Films with (11-20) faces: band gap and ionisation energy

For 9 films with (11-20) faces, the table gives the band gap and ionisation energy as obtained from PW91 calculations carried out with GPAW 26.7.0. The crystal structures used here had been relaxed beforehand with PBEsol.

```
crystal,crystal structure,film,band gap (eV),ionisation energy (eV)
MgTiNi2Bi2(11-20),R3m,4.3 Å,0.3,4.2
GaInSbP(11-20),R3m,8.4 Å,0.9,4.7
Al2SbP(11-20),R3m,8.2 Å,0.9,5.0
GaInSb2(11-20),P3m1,8.9 Å,0.9,4.8
ZnHgSeS(11-20),R3m,4.1 Å,1.9,5.7
AlBN2(11-20),P3m1,7.1 Å,2.5,5.0
Li2HCl(11-20),R-3m,11.6 Å,3.7,5.4
SrCaF4(11-20),R-3m,7.9 Å,5.6,6.7
BaCaF4(11-20),R-3m,4.1 Å,5.7,6.9
```

Of the crystals listed, BaCaF4(11-20) has the highest ionisation energy, 6.9 eV, and MgTiNi2Bi2(11-20) the lowest, 4.2 eV. If the crystals are compared in pairs, the one with the higher ionisation energy mostly has the larger band gap too. ZnHgSeS(11-20) and AlBN2(11-20) show that the rule can fail. The ionisation energy is higher for ZnHgSeS(11-20) (5.7 eV) than for AlBN2(11-20) (5.0 eV), whereas the band gap is smaller for ZnHgSeS(11-20) (1.9 eV) than for AlBN2(11-20) (2.5 eV).